# Table of Debye temperature, mean nearest-neighbour distance and elastic constant C12: crystals that contain tin

Using UPET 0.3.1 at the PET-MAD-S 1.6+D3(BJ) level, I obtained the Debye temperature, mean nearest-neighbour distance and elastic constant C12 of 13 crystals that contain tin, as listed below.

```
crystal,structure,elastic Debye temperature (K),mean nearest-neighbour distance (Å),C12 (GPa)
CsSnI3,cubic perovskite,127,3.341,4.75
CsSnCl3,cubic perovskite,178,2.997,10.62
Mg2Sn,antifluorite,341,2.904,26.39
MgSn2Br6,P-31m,176,2.756,25.00
TiSnS4,I-4,225,2.293,7.09
Cs2SnF6,Fm-3m,244,2.254,6.79
CsRbSnF6,P3m1,229,2.204,22.20
SnC,zinc blende,465,2.180,103.29
Si2Ge2SnC,P3m1,418,2.178,53.48
Ba2TiSnO6,P4/mmm,568,2.163,91.32
Sn3N4,P6_3/m,298,2.029,112.14
Sn3N4,P31c,367,2.028,90.33
Si3Sn3N8,P-6,516,1.814,104.71
```

I find the highest elastic constant C12 for Sn3N4 (P6_3/m) (112.14 GPa) and the lowest for CsSnI3 (4.75 GPa). Crystals with a larger mean nearest-neighbour distance mostly have a lower elastic constant C12. The tendency does not hold for Mg2Sn and Cs2SnF6: although the mean nearest-neighbour distance of Mg2Sn (2.904 Å) is larger than that of Cs2SnF6 (2.254 Å), the elastic constant C12 of Mg2Sn (26.39 GPa) is higher than that of Cs2SnF6 (6.79 GPa). Comparing SnC with Sn3N4 (P31c) gives another exception: although SnC has the larger mean nearest-neighbour distance, 2.180 Å against 2.028 Å, its elastic constant C12 (103.29 GPa) is higher than that of Sn3N4 (P31c) (90.33 GPa).